**Calculated maximum zone-centre phonon frequency without LO shift, minimum optical phonon frequency and volume per atom for crystals of space group P-3m1**

The table lists the maximum zone-centre phonon frequency without LO shift, minimum optical phonon frequency and volume per atom of 10 crystals of space group P-3m1, calculated with PET-MAD-S 1.6 in UPET.

```
crystal,"max. phonon at Γ, no LO shift (cm⁻¹)",min. optical phonon at Γ (cm⁻¹),volume per atom (Å³)
NbRuN2,639.9,-169.1,10.7
Na2PtF6,593.8,-109.8,12.4
Zn6Te5Se,158.5,-71.1,22.7
W2MoSe9,319.5,-61.5,29.3
Zn3Te2Se,152.7,-60.2,21.9
ZnPb2Se3,168.1,-28.1,25.6
MgPb2TeSe2,218.7,46.4,28.1
TaMo2N3,528.9,74.8,10.3
ZnGa2Ni,296.6,90.8,16.3
Ti2CN,722.1,233.2,9.8
```

Of all entries, the minimum optical phonon frequency of Ti2CN was highest (233.2 cm⁻¹), and that of NbRuN2 was lowest (-169.1 cm⁻¹). The volume per atom showed no clear dependence on minimum optical phonon frequency across the table. Imaginary phonon frequencies were listed in the table as negative numbers. Where such a value appeared, the structure was taken to be unstable in this form.